## Table: formation energy, density and volume per atom for crystals that contain lanthanum

Here are the calculated formation energy, density and volume per atom for 7 crystals that contain lanthanum, obtained with MACE-MPA-0 in MACE 0.3.16. The mean atomic mass column comes from the formula, not from the calculations.

```
crystal,structure,formation energy (eV/atom),mean atomic mass (u),density (g/cm³),volume per atom (Å³)
LaCoSb3,C2/m,-0.401,113,7.455,25.1
La3PTe2,I4/mmm,-1.631,117,6.122,31.8
LaSn2PbO6,R32,-2.007,68,7.725,14.6
LaAuO2,Pnnm,-2.171,92,8.755,17.4
LaHfAlPbO6,F-43m,-3.022,65,8.523,12.6
La2ScGaO6,P4/mmm,-3.131,49,6.369,12.7
La3ScAl4O12,Im-3m,-3.337,38,5.886,10.7
```

LaCoSb3 has the highest formation energy in the table (-0.401 eV/atom). The lowest formation energy belongs to La3ScAl4O12 (-3.337 eV/atom). There is a tendency for the mean atomic mass to be higher in crystals whose formation energy is higher. Not every pair follows the tendency. LaCoSb3 has a higher formation energy than La3PTe2 (-0.401 eV/atom against -1.631 eV/atom), yet its mean atomic mass of 113 u is lower than the 117 u of La3PTe2.